Comparing maximum atomic spin moment and density of states near the Fermi level among point defects in crystals that contain nickel

For 7 point defects in crystals that contain nickel, we collect here the maximum atomic spin moment and density of states near the Fermi level as calculated with r2SCAN using Quantum ESPRESSO. All calculations start from structures that had already been relaxed with PBEsol.

```
crystal   crystal structure    defect  max. spin moment of an atom (μB)  DOS within 0.4 eV of the Fermi level (states/eV per atom)
MnNi              CsCl type    25% Pt                               3.9                                                        0.4
FeNi3            Cu3Au type    25% Mo                               3.4                                                        0.7
Fe2Ni5Pt               Cmmm  12.5% Ru                               3.4                                                        0.6
FeCoNiPd               Pmmm    25% Cu                               3.3                                                        0.5
CoNiPt                 P3m1    25% Cu                               2.1                                                        0.9
NiRu2                 P-3m1    25% Co                               2.0                                                        1.2
Ni2Pt                 P-3m1    25% Al                               0.9                                                        0.9
```

The density of states near the Fermi level and the maximum atomic spin moment tend to run counter to each other, with a higher density of states near the Fermi level generally accompanied by a smaller maximum atomic spin moment. Still, there are departures from the trend, such as FeNi3 with 25% Mo and FeCoNiPd with 25% Cu. Here FeNi3 with 25% Mo has the higher density of states near the Fermi level, at 0.7 states/eV per atom against 0.5 states/eV per atom, while its maximum atomic spin moment is larger, at 3.4 μB against 3.3 μB.